**Computed density and volume per atom for crystals of space group P1 that contain ruthenium**

In this section I turn to 9 crystals of space group P1 that contain ruthenium. Their density and volume per atom, as listed below, come from calculations with PBE that I carried out in the unnamed plane-wave code.

| crystal | density (g/cm³) | volume per atom (Å³) |
|---|---|---|
| Cu5AgRhIr4Ru | 14.11 | 13.7 |
| Cu5AuRu2 | 11.11 | 13.4 |
| Au2RhRu2 | 14.99 | 15.5 |
| Co8CuPd3Rh3Ru | 10.27 | 12.8 |
| Pt3RhRuOs11 | 20.69 | 14.5 |
| Au6Ru3Os7 | 18.86 | 15.5 |
| AgPd3Pt5Rh2Ru5 | 14.79 | 14.8 |
| Cu5Rh8RuOs2 | 12.46 | 13.5 |
| Cu5Au8Ru7 | 14.22 | 15.2 |

Averaged over the 5 crystals that contain copper, the volume per atom is 13.7 Å³. For the remaining crystals the mean is 15.1 Å³. A higher density goes, in most cases, with a larger volume per atom. I note an exception in Pt3RhRuOs11 and Au2RhRu2. Although Pt3RhRuOs11 has a higher density (20.69 g/cm³) than Au2RhRu2 (14.99 g/cm³), its volume per atom of 14.5 Å³ is smaller than the 15.5 Å³ found for Au2RhRu2. Dividing the mean atomic mass, in u, by the volume per atom, in Å³, and multiplying by 1.6605 yields the density in g/cm³.